The work function, density of states near the Fermi level and surface energy of 7 films with (100) faces in this table come from r2SCAN+D3(BJ) calculations in the unnamed code.

```json
[
  {"crystal": "Sr2Cu3O5(100)", "crystal structure": "Cmmm", "film": "7.8 Å", "work function (eV)": 4.3, "DOS within 0.2 eV of the Fermi level (states/eV per atom)": 0.722, "surface energy (J/m²)": 1.26},
  {"crystal": "IrO2(100)", "crystal structure": "P4_2/mnm", "film": "11.4 Å", "work function (eV)": 6.1, "DOS within 0.2 eV of the Fermi level (states/eV per atom)": 0.719, "surface energy (J/m²)": 2.65},
  {"crystal": "Li2Mg(100)", "crystal structure": "Cmcm", "film": "12.2 Å", "work function (eV)": 3.4, "DOS within 0.2 eV of the Fermi level (states/eV per atom)": 0.585, "surface energy (J/m²)": 0.76},
  {"crystal": "BaCu2As2(100)", "crystal structure": "I4/mmm", "film": "10.5 Å", "work function (eV)": 3.9, "DOS within 0.2 eV of the Fermi level (states/eV per atom)": 0.523, "surface energy (J/m²)": 1.07},
  {"crystal": "ZrAl3(100)", "crystal structure": "I4/mmm", "film": "8.0 Å", "work function (eV)": 4.3, "DOS within 0.2 eV of the Fermi level (states/eV per atom)": 0.466, "surface energy (J/m²)": 2.08},
  {"crystal": "Zr2SiGe(100)", "crystal structure": "Pmn2_1", "film": "5.7 Å", "work function (eV)": 3.7, "DOS within 0.2 eV of the Fermi level (states/eV per atom)": 0.321, "surface energy (J/m²)": 1.98},
  {"crystal": "Mg3RuC4(100)", "crystal structure": "Immm", "film": "8.5 Å", "work function (eV)": 3.6, "DOS within 0.2 eV of the Fermi level (states/eV per atom)": 0.301, "surface energy (J/m²)": 1.61}
]
```

The surface energy is highest for IrO2(100), at 2.65 J/m², and lowest for Li2Mg(100), at 0.76 J/m². The surface energy and the work function tend to rise together: a higher surface energy mostly comes with a larger work function. An exception: Zr2SiGe(100) has a higher surface energy than Sr2Cu3O5(100) (1.98 J/m² against 1.26 J/m²), while its work function is smaller (3.7 eV against 4.3 eV).